# Calculated band gap and density for crystals of space group Cc

The table lists the band gap and density of 10 crystals of space group Cc, calculated with PBEsol in VASP.

```
crystal	band gap (eV)	density (g/cm³)
Al3BP4	0.945	2.493
Ca2MgTe3	2.735	3.405
Si3GeSn2N8	1.972	4.724
Al2InN3	2.029	4.894
Li2HgSiTeSe3	0.910	4.966
LaYBe2O5	4.447	5.619
Cd4Te3Se	0.484	5.792
Ag2SiTe3	0.226	5.911
AlIn2N3	0.692	6.082
TaCu3As2I2	0.431	6.762
```

Across the table, the density mostly decreased where the band gap increased. The tendency did not hold for LaYBe2O5 compared with Al3BP4: with a larger band gap (4.447 eV against 0.945 eV), LaYBe2O5 had a higher density, 5.619 g/cm³ against 2.493 g/cm³. The highest density in the table was found for TaCu3As2I2, at 6.762 g/cm³, and the lowest for Al3BP4, at 2.493 g/cm³.

Calculations with PBEsol generally give band gaps below the measured ones.